For 8 sheets that contain selenium, the electron affinity, ionisation energy and band gap were computed with HSEsol using VASP 6.6.1, and the results are given in the table. Before these calculations, all structures had been relaxed using PBE+D3(BJ).

\begin{tabular}{lrrrr}
\hline
crystal & form & electron affinity (eV) & ionisation energy (eV) & band gap (eV) \\
\hline
HfSe2 & turned 180°, Se over a hollow & 5.52 & 6.676 & 1.2 \\
BiSbSe2I2 & 2 layers & 4.31 & 6.316 & 2.0 \\
InSe & parallel, Se over Se & 4.37 & 6.265 & 1.9 \\
ZrSe2 & 4 layers & 5.21 & 6.000 & 0.8 \\
GaSe & 3 layers & 3.82 & 5.798 & 2.0 \\
PtSe2 & parallel, Se over Pt & 4.52 & 5.702 & 1.2 \\
WSe2 & 2 layers & 3.66 & 5.433 & 1.8 \\
WMoSe4 & 3 layers & 3.91 & 5.374 & 1.5 \\
\hline
\end{tabular}

Crystals with a larger electron affinity generally have a smaller band gap. Compared with WSe2, BiSbSe2I2 has a larger electron affinity (4.31 eV versus 3.66 eV) but a larger band gap (2.0 eV versus 1.8 eV), contrary to the general pattern.